The lattice parameter b, mean nearest-neighbour distance and lattice parameter c of crystals of space group Pmc2_1 that contain nickel

For 12 crystals of space group Pmc2_1 that contain nickel, the lattice parameter b, mean nearest-neighbour distance and lattice parameter c given below were calculated with r2SCAN using VASP. The mean atomic mass is not a calculated result but follows directly from the chemical formula.

```
crystal      b (Å)  mean atomic mass (u)  mean nearest-neighbour distance (Å)  c (Å)
ScTaGa2Ni2  7.1085                    80                                2.494  6.071
ZrNiSi2     6.8133                    52                                2.442  5.964
NiRuGe2     6.1935                    76                                2.389  5.723
NiIrGe2     6.0301                    99                                2.391  5.460
NiIrSiGe    5.9711                    88                                2.364  5.409
NiPdSiGe    5.9683                    66                                2.363  5.499
CoNiGe2     5.9048                    66                                2.318  5.229
NiPdSi2     5.8904                    55                                2.327  5.362
CoNiSiGe    5.8342                    55                                2.284  5.189
Ni2SiGe     5.7079                    55                                2.292  5.232
CoNi3Si4    5.6584                    43                                2.258  5.133
VNi2Si      5.4360                    49                                2.303  4.493
```

Crystals with a larger lattice parameter b generally have a larger mean nearest-neighbour distance as well. One departure from the trend concerns CoNiSiGe and VNi2Si. The lattice parameter b is 5.8342 Å for CoNiSiGe and 5.4360 Å for VNi2Si, while the mean nearest-neighbour distance is 2.284 Å and 2.303 Å respectively, so the mean nearest-neighbour distance of CoNiSiGe is smaller. Of all entries, the largest mean nearest-neighbour distance belongs to ScTaGa2Ni2 (2.494 Å) and the smallest mean nearest-neighbour distance to CoNi3Si4 (2.258 Å).